For 6 selenium vacancies I calculated the maximum shift of a host atom, density of states near the Fermi level and outward shift of the neighbours with PBE+D3(BJ), running the calculations in VASP 6.6.1. The results are in the table that follows.

| crystal | crystal structure | defect | max. shift of a host atom (Å) | DOS within 0.4 eV of the Fermi level (states/eV per atom) | mean outward shift of neighbours (Å) |
|---|---|---|---|---|---|
| TaSnSe4 | P-3m1 | Se vacancy (next to 3 Ta), cell of 23 atoms | 0.46 | 0.280 | 0.414 |
| Nb2WMoSe8 | Pmm2 | Se vacancy (next to 2 Mo and 1 Nb), cell of 23 atoms | 0.13 | 0.470 | −0.102 |
| TiWMo2Se8 | P-6m2 | Se vacancy (site 4 of 4), cell of 35 atoms | 0.08 | 0.209 | −0.072 |
| TaWMo2Se8 | P3m1 | Se vacancy (site 6 of 8), cell of 35 atoms | 0.08 | 0.259 | 0.007 |
| NbW3Se4S4 | P3m1 | Se vacancy (site 3 of 4), cell of 35 atoms | 0.05 | 0.219 | −0.046 |
| NbMoSe4 | P-6m2 | Se vacancy (next to 3 Mo), cell of 23 atoms | 0.04 | 0.504 | −0.031 |

In this table I see no clear relation between the outward shift of the neighbours and the density of states near the Fermi level. The density of states near the Fermi level ranges from 0.209 states/eV per atom for the Se vacancy in TiWMo2Se8 to 0.504 states/eV per atom for the Se vacancy in NbMoSe4.